## Computed data for films that contain cobalt: net spin moment per atom and work function

The table lists the calculated net spin moment per atom and work function of 6 films that contain cobalt, obtained with PBEsol in SIESTA 5.4.2.

| crystal | crystal structure | film | net moment per atom (μB) | work function (eV) |
|---|---|---|---|---|
| LaCoAgGe2(100) | I-4m2 | 6.3 Å | 0.04 | 3.542 |
| CoPd(11-20) | WC type | 5.3 Å | 1.14 | 4.462 |
| CaCoNiP2(100) | I-4m2 | 7.7 Å | 0.00 | 3.605 |
| AlFeCoNi(110) | P4mm | 4.1 Å | 1.06 | 4.648 |
| CoPdO2(11-20) | R-3m | 8.4 Å | 0.13 | 4.405 |
| CaCo2As2(101) | I4/mmm | 11.0 Å | 0.06 | 4.504 |

The work function is largest for AlFeCoNi(110) (4.648 eV) and smallest for LaCoAgGe2(100) (3.542 eV). The crystals with a larger net spin moment per atom mostly also have a larger work function. Compared with CaCoNiP2(100), LaCoAgGe2(100) has the larger net spin moment per atom (0.04 μB against 0.00 μB), yet its work function is smaller, at 3.542 eV against 3.605 eV.